For 11 crystals that contain aluminium we calculated the band gaps with LDA in Quantum ESPRESSO 7.5, and the table collects the results. The geometry of each crystal comes from an earlier relaxation with PBEsol. The column with the mean atomic mass needs no calculation at all. You can read it off the formula.

```
crystal               band gap (eV)  mean atomic mass (u)
Al4C3 (R-3m)                    1.3                  20.6
Al3GaO6 (R3)                    4.8                  24.7
Zn2Al3GaO8 (R-3m)               3.6                  29.2
Sc2AlGaN4 (Cm)                  0.9                  30.3
AlFe4GeO8 (F-43m)               0.0                  32.2
AlGaIn2N4 (R3m)                 0.4                  47.8
Al2GaAs3 (P3m1)                 0.9                  58.1
Al3SbAs2 (Imm2)                 1.0                  58.8
Al2SbAs (P-4m2)                 0.6                  62.7
LaAl2Ge2 (P-3m1)                0.0                  67.6
AlGaCo2Cu2Ru2 (P4mm)            0.0                  68.0
```

As a rough pattern, crystals with a larger band gap tend to have a lower mean atomic mass, though not every pair follows it. Al3SbAs2 and AlFe4GeO8 go against the trend. Al3SbAs2 has the larger band gap of the two (1.0 eV versus 0.0 eV), but its mean atomic mass of 58.8 u is higher than the 32.2 u we get for AlFe4GeO8. For the 3 crystals that contain oxygen, the band gap averages 2.8 eV, compared with 0.6 eV for the remaining ones.